## Table of maximum zone-centre phonon frequency without LO shift and mean nearest-neighbour distance for crystals that contain iodine

VASP was used with PBEsol to calculate the maximum zone-centre phonon frequency without LO shift and mean nearest-neighbour distance of 9 crystals that contain iodine. The table gives the results.

```
crystal     structure  max. phonon at Γ, no LO shift (cm⁻¹)  mean nearest-neighbour distance (Å)
CsPbIBr2       P4/mmm                                  89.0                                 3.22
Ca2PI            P3m1                                 258.5                                 2.90
K2ScCuI6        Fm-3m                                 194.3                                 3.04
Na4SrSe2I2     P4/mmm                                 256.1                                 2.92
Rb2AgI3         P-3m1                                 109.8                                 3.33
KAl4IO6        P6/mmm                                1081.2                                 2.00
KTlI2           P-3m1                                 114.5                                 3.48
MgAlSe2I         P2/m                                 373.8                                 2.59
Li2IBr            R3m                                 353.5                                 2.57
```

The mean nearest-neighbour distance tends to fall as the maximum zone-centre phonon frequency without LO shift rises. It is mostly smaller where the maximum zone-centre phonon frequency without LO shift is higher. KTlI2 and CsPbIBr2 break the tendency. With 114.5 cm⁻¹, the maximum zone-centre phonon frequency without LO shift of KTlI2 is higher than the 89.0 cm⁻¹ of CsPbIBr2. Its mean nearest-neighbour distance, 3.48 Å, is larger than the 3.22 Å of CsPbIBr2. The maximum zone-centre phonon frequency without LO shift ranges from 89.0 cm⁻¹ for CsPbIBr2 to 1081.2 cm⁻¹ for KAl4IO6.